For 6 crystals that contain selenium I give here the density, maximum zone-centre phonon frequency without LO shift and volume per atom. The values come from my own calculations with MACE-MPA-0, run in MACE. The mean atomic mass in the table is not a result of the calculations. It follows directly from the formula.

```
crystal	structure	density (g/cm³)	mean atomic mass (u)	max. phonon at Γ, no LO shift (cm⁻¹)	volume per atom (Å³)
MgMnSe2	R3m	3.68	59.30	258.57	26.8
Na2La2SeO3	Imm2	4.21	56.35	417.51	22.2
Zn5CdSe3S3	P3m1	4.66	64.37	308.18	23.0
Zn3SeO2	Imm2	5.56	51.18	424.98	15.3
Sn2Pb3Se4S	Cm	6.97	120.70	166.66	28.8
Hg4Te2SeS	P2/m	9.18	146.07	134.19	26.4
```

No crystal here exceeds the maximum zone-centre phonon frequency without LO shift of Zn3SeO2, which is 424.98 cm⁻¹, and none falls below that of Hg4Te2SeS, which is 134.19 cm⁻¹. On the whole, the maximum zone-centre phonon frequency without LO shift is lower where the mean atomic mass is higher. The tendency does not hold for Zn5CdSe3S3 and MgMnSe2: with 64.37 u the mean atomic mass of Zn5CdSe3S3 is higher than the 59.30 u of MgMnSe2, while the maximum zone-centre phonon frequency without LO shift of Zn5CdSe3S3, 308.18 cm⁻¹, is higher than that of MgMnSe2, 258.57 cm⁻¹. Among the crystals that contain sulfur, 3 in all, the maximum zone-centre phonon frequency without LO shift averages 203.01 cm⁻¹. The remaining crystals average 367.02 cm⁻¹. These calculations say nothing about whether each crystal can be made. Some of them exist only on paper.